## Crystals with the wurtzite structure and their elastic constant C13, elastic constant C12, lattice parameter a and shear modulus

In this section I turn to 14 crystals with the wurtzite structure. Their elastic constant C13, elastic constant C12, lattice parameter a and shear modulus, as listed below, come from calculations with PET-OMat-S that I carried out in UPET 0.3.1.

| crystal | C13 (GPa) | C12 (GPa) | a (Å) | shear modulus (GPa) |
|---|---|---|---|---|
| GaN | 70.37 | 105 | 3.219 | 117 |
| HgTe | 18.07 | 26 | 4.709 | 13 |
| WN | 179.57 | 250 | 2.934 | 92 |
| MgO | 85.86 | 90 | 3.316 | 47 |
| GaAs | 21.55 | 38 | 4.057 | 38 |
| GaSb | 18.93 | 29 | 4.389 | 27 |
| CdO | 75.26 | 83 | 3.684 | 22 |
| MnSe | 37.43 | 32 | 4.199 | 17 |
| CdTe | 19.30 | 27 | 4.681 | 13 |
| LiCl | 17.61 | 20 | 3.917 | 9 |
| GaP | 30.85 | 52 | 3.885 | 47 |
| CuO | 116.04 | 120 | 3.158 | 20 |
| SnC | 48.71 | 59 | 3.592 | 91 |
| CuCl | 43.28 | 42 | 3.804 | 11 |

No crystal in the table exceeds HgTe in lattice parameter a (4.709 Å), and none falls below WN (2.934 Å). There is a tendency, though not a strict one, for the lattice parameter a to decrease as the elastic constant C12 increases. A counterexample: GaSb (elastic constant C12 29 GPa, lattice parameter a 4.389 Å) and LiCl (elastic constant C12 20 GPa, lattice parameter a 3.917 Å). The elastic constant C12 of GaSb is higher, yet its lattice parameter a is larger.